Calculations with SevenNet-l3i5 in SevenNet were carried out for 10 crystals of space group Amm2 that contain boron. The table gives the resulting density, transverse speed of sound and lattice parameter c.

```
crystal	density (g/cm³)	transverse speed of sound (km/s)	c (Å)
B4SbP3	4.1	4.791	9.507
Ti3VMn4B4	6.4	4.397	7.093
B4BiP3	5.2	4.330	9.641
B4AsP3	3.6	4.269	9.244
TiV3Mn4B4	6.6	4.266	7.049
MnCoB2	7.1	3.918	7.423
Lu2AlGaB8	7.4	3.706	7.281
FeCoB2	7.2	3.634	7.414
CoNiB2	7.3	3.547	7.232
Fe2CoNi3B6	7.0	3.398	7.302
```

Of the crystals in the table, B4SbP3 has the highest transverse speed of sound at 4.791 km/s, and Fe2CoNi3B6 the lowest at 3.398 km/s. There is a general tendency for the density to be lower in crystals with a higher transverse speed of sound. The tendency does not hold for Lu2AlGaB8 and Fe2CoNi3B6: with 3.706 km/s the transverse speed of sound of Lu2AlGaB8 is higher than the 3.398 km/s of Fe2CoNi3B6, while the density of Lu2AlGaB8, 7.4 g/cm³, is higher than that of Fe2CoNi3B6, 7.0 g/cm³. The 4 crystals that contain cobalt have a mean transverse speed of sound of 3.624 km/s, compared with 4.293 km/s for the remaining ones.